Table of ionisation energy and band gap for films that contain germanium

Listed below are 8 films that contain germanium with their ionisation energy and band gap, as calculated with rev-vdW-DF2 in CP2K. Structural relaxation had been carried out earlier with a different method, PBE.

```
crystal         crystal structure             film  ionisation energy (eV)  band gap (eV)
SnGeSiC(11-20)               P3m1            3.7 Å                    4.61          0.688
Ge5Sn(11-20)                 P3m1  8.4 Å, H-capped                    4.66          0.675
Si3Ge3SnC(010)                 Cm            3.8 Å                    4.76          0.710
Si2Ge3Sn(100)              Pmn2_1  8.2 Å, H-capped                    4.79          1.232
SiGe2Sn(11-20)               P3m1  8.3 Å, H-capped                    4.85          1.250
Si2Ge2SnC(100)               Imm2            3.8 Å                    5.08          0.854
Ge3TeSeS(010)                  Cm            8.0 Å                    5.14          0.766
SiGe(11-20)              wurtzite  3.9 Å, H-capped                    5.67          3.068
```

- The band gap ranged from 0.675 eV for Ge5Sn(11-20) to 3.068 eV for SiGe(11-20).
- The crystals with the higher ionisation energy generally also had the larger band gap.
- An exception was Ge3TeSeS(010): its ionisation energy of 5.14 eV was higher than the 4.79 eV of Si2Ge3Sn(100), yet its band gap, 0.766 eV, was smaller than that of Si2Ge3Sn(100), 1.232 eV.